Crystals that contain carbon and their density and volume per atom

For 9 crystals that contain carbon, we compute the density and volume per atom with PET-OMat-S, using UPET, and collect the results in the table below. We do not calculate the mean atomic mass. We take it from the formula of each crystal.

<table>
<tr><th>crystal</th><th>structure</th><th>density (g/cm³)</th><th>volume per atom (Å³)</th><th>mean atomic mass (u)</th></tr>
<tr><td>CO2</td><td>rutile</td><td>2.25</td><td>10.81</td><td>15</td></tr>
<tr><td>Si6Ge5C</td><td>C2</td><td>3.86</td><td>19.47</td><td>45</td></tr>
<tr><td>Si4GeSnC2</td><td>Pm</td><td>4.02</td><td>16.93</td><td>41</td></tr>
<tr><td>HfTiCN</td><td>P4/mmm</td><td>9.38</td><td>11.17</td><td>63</td></tr>
<tr><td>Si7Ge4PbC4</td><td>P3m1</td><td>4.85</td><td>15.89</td><td>46</td></tr>
<tr><td>TaVCN</td><td>P31m</td><td>10.58</td><td>10.12</td><td>64</td></tr>
<tr><td>Ta5Nb3C2N2</td><td>Pm</td><td>12.32</td><td>13.88</td><td>103</td></tr>
<tr><td>SiC2</td><td>P-3m1</td><td>3.12</td><td>9.25</td><td>17</td></tr>
<tr><td>ScPdC2</td><td>P4/nmm</td><td>5.99</td><td>12.16</td><td>44</td></tr>
</table>

Sorting the crystals by mean atomic mass does not bring the volume per atom into any clear order. Si6Ge5C has the largest volume per atom in the table (19.47 Å³), and SiC2 has the smallest volume per atom (9.25 Å³).